### Current results on effective electron mass and band gap for crystals that contain selenium

The table below lists the effective electron mass and band gap I have calculated so far for 20 crystals that contain selenium, using PBE in CP2K. The crystal structures used here had already been relaxed with rev-vdW-DF2 before I ran these calculations. These results do not establish that all of the crystals can be made. Some of them exist so far only on paper.

```
crystal            electron mass (mₑ)  band gap (eV)
Sc2Ge2Se5 (P-3m1)                0.24           0.77
Ge8Se7S (Pm)                     0.22           0.68
HgWSeO6 (P-42_1m)                1.11           2.15
W4Te5Se3 (P3m1)                  0.50           0.65
PtSnP2Se6 (C2)                   0.54           0.57
Ge3SnSe4 (Pm)                    0.22           0.57
Sn4Se3S (Pm)                     0.16           0.62
WMo3Te4Se4 (Pm)                  0.57           0.65
WMo2Se2S4 (P3m1)                 0.63           0.56
HfSnSeS3 (P3m1)                  0.44           0.50
W2Mo2Te7Se (P3m1)                0.56           0.55
Mo4Te5Se3 (P3m1)                 0.59           0.49
ZrHfPtSe6 (R3)                   0.65           0.62
WMoSe2S2 (P-6m2)                 0.64           0.57
WMo3Se8 (P-6m2)                  0.58           0.85
WMoSe4 (P-3m1)                   0.58           0.88
WMo3Se4S4 (Pm)                   0.67           0.77
WMoSe3S (P3m1)                   0.54           0.85
ZrPtSnSe6 (R3)                   1.25           0.44
WMoTe2Se2 (P-6m2)                0.71           0.43
```

I looked for a trend between effective electron mass and band gap but found none that is clear in these data.